For 9 crystals that contain bismuth, the table gives the density of states near the Fermi level, elastic constant C11, elastic constant C44 and transverse speed of sound. These are calculated values, obtained with LDA in CP2K 2026.2.

| crystal | DOS within 0.2 eV of the Fermi level (states/eV per atom) | C11 (GPa) | C44 (GPa) | transverse speed of sound (km/s) |
|---|---|---|---|---|
| RbBiO3 (cubic perovskite) | 0.460 | 237 | 57.49 | 3.160 |
| ScBi (rock salt) | 0.188 | 163 | 23.45 | 2.115 |
| KBiO3 (cubic perovskite) | 0.414 | 253 | 51.47 | 3.307 |
| YBi (rock salt) | 0.146 | 158 | 23.14 | 2.089 |
| AlIn2Bi3 (P3m1) | 0.047 | 71 | 17.49 | 1.656 |
| GeBi2Se4 (R-3m) | 0.389 | 79 | 24.92 | 1.532 |
| Al2GaBiAs2 (P3m1) | 0.038 | 113 | 30.63 | 2.545 |
| TlBiO3 (cubic perovskite) | 0.374 | 219 | 49.39 | 2.443 |
| LaBi (rock salt) | 0.156 | 147 | 18.28 | 1.945 |

The density of states near the Fermi level spans a range from 0.038 states/eV per atom for Al2GaBiAs2 up to 0.460 states/eV per atom for RbBiO3, which mark the lowest and highest values in the set. The density of states near the Fermi level mostly follows the elastic constant C44. Crystals whose elastic constant C44 is higher generally show a higher density of states near the Fermi level. Al2GaBiAs2 runs against this trend. Its elastic constant C44 is higher than that of LaBi (30.63 GPa against 18.28 GPa), yet its density of states near the Fermi level is lower (0.038 states/eV per atom against 0.156 states/eV per atom). Consider ScBi 0.188 states/eV per atom, YBi 0.146 states/eV per atom, LaBi 0.156 states/eV per atom. Only one element differs between neighbours, moving down a group, and the density of states near the Fermi level changes direction along the way.